Results for crystals of space group P3m1: effective electron mass, effective hole mass, band gap and formation energy

Listed below are 10 crystals of space group P3m1 with their effective electron mass, effective hole mass, band gap and formation energy. All values were calculated with r2SCAN in VASP 6.6.1.

```
crystal,electron mass (mₑ),hole mass (mₑ),band gap (eV),formation energy (eV/atom)
Zn5PbTe6,0.68,0.352,0.736,-0.4952
BePb2SeS2,0.59,0.628,0.870,-0.5603
YScGaN3,0.38,0.680,1.198,-1.3886
Li3LaAsP,0.34,0.400,0.855,-1.1710
Mg4Te2SeS,0.24,0.558,2.316,-1.2660
Mg4TeSe3,0.22,0.543,2.298,-1.3514
Y2AlInN4,0.19,0.480,1.487,-1.1797
Zn6SeS5,0.19,0.464,2.228,-0.9509
Cd6TeSeS4,0.12,0.315,0.304,-0.7234
Mg3Hg3SeS5,0.12,0.300,0.493,-0.9015
```

Where the effective hole mass is larger, the band gap is mostly larger too. An exception is seen with BePb2SeS2 and Zn6SeS5: BePb2SeS2 has the larger effective hole mass (0.628 mₑ against 0.464 mₑ), yet its band gap (0.870 eV) is smaller than that of Zn6SeS5 (2.228 eV). The largest effective hole mass in the table is found for YScGaN3 (0.680 mₑ), and the smallest for Mg3Hg3SeS5 (0.300 mₑ).